Using GPAW at the PBE level, we computed the volume per atom and lattice parameter c of 6 crystals of space group P6_322 that contain nitrogen. The table collects these results. One should expect PBE to give volumes slightly above the measured ones. The densities are then slightly too low.

```
crystal  volume per atom (Å³)   c (Å)
Co3N                      9.7  4.3335
Ni3N                      9.9  4.2983
Fe3N                     10.2  4.3223
Cu3N                     11.3  4.4976
Mg3N                     16.4  5.1452
Cd3N                     19.0  5.7156
```

The volume per atom ranges from 9.7 Å³ for Co3N to 19.0 Å³ for Cd3N. Crystals with a larger volume per atom mostly have a larger lattice parameter c as well, although this is a tendency rather than a strict rule. A counterexample is found in Ni3N and Co3N: 9.9 Å³ against 9.7 Å³ in volume per atom, so Ni3N has the larger volume per atom, but 4.2983 Å against 4.3335 Å in lattice parameter c, so its lattice parameter c is smaller.